## Calculated substitution energy and density of states near the Fermi level of hafnium-doped crystals

The table below lists the substitution energy and density of states near the Fermi level of 7 hafnium-doped crystals. All values were calculated with PBE using GPAW.

| crystal | crystal structure | defect | substitution energy (eV) | DOS within 0.4 eV of the Fermi level (states/eV per atom) |
|---|---|---|---|---|
| TiS | WC type | Hf-doped, cell of 36 atoms | 0.076 | 0.34 |
| TiNbSi2 | Immm | Hf-doped, cell of 32 atoms | 0.075 | 0.54 |
| ZrC | rock salt | Hf-doped, cell of 32 atoms | -0.070 | 0.16 |
| ScTaMo4 | F-43m | Hf-doped, cell of 24 atoms | -0.380 | 0.58 |
| Mo | bcc | Hf-doped, cell of 32 atoms | -0.435 | 0.64 |
| TiSe2 | – | Hf-doped, sheet, cell of 36 atoms | -0.521 | 0.26 |
| ZrNb3C4 | R-3m | Hf-doped, cell of 32 atoms | -0.770 | 0.34 |

Among the crystals in the table, Hf-doped Mo has the highest density of states near the Fermi level (0.64 states/eV per atom), and Hf-doped ZrC has the lowest density of states near the Fermi level (0.16 states/eV per atom). In this table the density of states near the Fermi level and the substitution energy show no clear relation to each other. These energies describe neutral defects, where any added or removed atoms are exchanged with the pure elements.